For 9 sheets that contain tellurium, the work function, energy above the bulk and density of states near the Fermi level given below were obtained from rev-vdW-DF2 calculations performed in VASP 6.6.1.

| crystal | form | work function (eV) | energy above the bulk (J/m²) | DOS within 0.2 eV of the Fermi level (states/eV per atom) |
|---|---|---|---|---|
| TiCrTe4 | 2 layers | 5.13 | 0.437 | 0.411 |
| MnGe2Te4 | single layer | 4.85 | 0.422 | 0.448 |
| PtTe | 4 layers | 4.78 | 0.652 | 0.490 |
| Ni2SbTe2 | 3 layers | 4.89 | 0.555 | 0.525 |
| CoTe2 | 4 layers | 5.06 | 0.708 | 0.551 |
| TiPbTe3 | single layer | 5.10 | 0.389 | 0.556 |
| HfTaTe2S2 | single layer | 4.74 | 0.405 | 0.564 |
| HfVTe2S2 | single layer | 5.24 | 0.409 | 0.634 |
| FeTe | 4 layers | 4.54 | 0.441 | 0.692 |

No clear relation between density of states near the Fermi level and work function is apparent in this table. The smallest work function in the table is that of FeTe (4.54 eV), and the largest work function is that of HfVTe2S2 (5.24 eV).